Crystals of space group Cm that contain phosphorus: band gaps

Listed: band gaps of 9 crystals of space group Cm that contain phosphorus, computed with PBEsol in GPAW. A separate r2SCAN relaxation preceded these calculations. The mean atomic mass column is fixed by composition and is not a result of the calculations.

\begin{tabular}{lrr}
\hline
crystal & mean atomic mass (u) & band gap (eV) \\
\hline
Al5As4P & 46.6 & 1.349 \\
Al6Sb3AsP2 & 55.3 & 0.560 \\
Al3Sb2P & 59.2 & 0.679 \\
Al2GaInSbAsP2 & 62.1 & 0.000 \\
Ga5As4P & 67.9 & 0.699 \\
Ga6As5P & 68.7 & 0.667 \\
In2CdSnAsP3 & 78.6 & 0.197 \\
In4As3P & 89.4 & 0.000 \\
In5As4P & 90.5 & 0.000 \\
\hline
\end{tabular}

Where the mean atomic mass is higher, the band gap is usually smaller. Compare Ga5As4P (mean atomic mass 67.9 u, band gap 0.699 eV) with Al6Sb3AsP2 (mean atomic mass 55.3 u, band gap 0.560 eV). Ga5As4P has the higher mean atomic mass, yet the larger band gap. A further exception is found for Ga6As5P and Al2GaInSbAsP2: Ga6As5P has the higher mean atomic mass (68.7 u against 62.1 u), yet its band gap is larger than that of Al2GaInSbAsP2 (0.667 eV against 0.000 eV). For the series Al5As4P 1.349 eV, Ga5As4P 0.699 eV, In5As4P 0.000 eV, one element is replaced by the next heavier member of its group each time. The band gap falls at every step.